### Calculated formation energy, density and volume per atom of crystals that contain manganese

Below are formation energy, density and volume per atom of 11 crystals that contain manganese, all computed with SevenNet-l3i5 using SevenNet.

```json
[
  {"crystal": "Mn3FeCo4P4", "structure": "Pm", "formation energy (eV/atom)": -0.64, "density (g/cm³)": 7.168, "volume per atom (Å³)": 11.20},
  {"crystal": "Mn3GaC", "structure": "Pm-3m", "formation energy (eV/atom)": -0.17, "density (g/cm³)": 7.308, "volume per atom (Å³)": 11.20},
  {"crystal": "MnCoP", "structure": "P-62m", "formation energy (eV/atom)": -0.63, "density (g/cm³)": 7.113, "volume per atom (Å³)": 11.27},
  {"crystal": "Mn3FeSi4", "structure": "R3", "formation energy (eV/atom)": -0.50, "density (g/cm³)": 6.052, "volume per atom (Å³)": 11.42},
  {"crystal": "Mn3Ga2Co3", "structure": "R-3m", "formation energy (eV/atom)": -0.08, "density (g/cm³)": 8.231, "volume per atom (Å³)": 12.13},
  {"crystal": "MnCoPt6", "structure": "P4mm", "formation energy (eV/atom)": -0.22, "density (g/cm³)": 17.812, "volume per atom (Å³)": 14.97},
  {"crystal": "MnNiSb2", "structure": "P-3m1", "formation energy (eV/atom)": -0.15, "density (g/cm³)": 7.911, "volume per atom (Å³)": 18.74},
  {"crystal": "MnCoBi2Sb2", "structure": "Pm", "formation energy (eV/atom)": 0.01, "density (g/cm³)": 9.229, "volume per atom (Å³)": 23.25},
  {"crystal": "Mn2Cd4Te3Se3", "structure": "Pm", "formation energy (eV/atom)": -0.44, "density (g/cm³)": 5.194, "volume per atom (Å³)": 31.42},
  {"crystal": "Mn2ZnCdTe4", "structure": "R3m", "formation energy (eV/atom)": -0.29, "density (g/cm³)": 5.103, "volume per atom (Å³)": 32.46},
  {"crystal": "CsMnI3", "structure": "P6_3/mmc", "formation energy (eV/atom)": -1.03, "density (g/cm³)": 4.517, "volume per atom (Å³)": 41.80}
]
```

With 17.812 g/cm³, MnCoPt6 tops the table in density. At the bottom is CsMnI3, with 4.517 g/cm³. Broadly, a crystal with a higher formation energy also has a higher density.

This does not hold for Mn2ZnCdTe4 and Mn3FeCo4P4. Although Mn2ZnCdTe4 has the higher formation energy (−0.29 eV/atom against −0.64 eV/atom), its density of 5.103 g/cm³ is lower than the 7.168 g/cm³ of Mn3FeCo4P4. In a further exception, the formation energy of Mn3Ga2Co3 is higher than that of MnCoPt6, −0.08 eV/atom against −0.22 eV/atom, while its density is lower, 8.231 g/cm³ against 17.812 g/cm³. Averaged over the 5 crystals that contain cobalt, the density is 9.911 g/cm³. For the rest it is 6.014 g/cm³.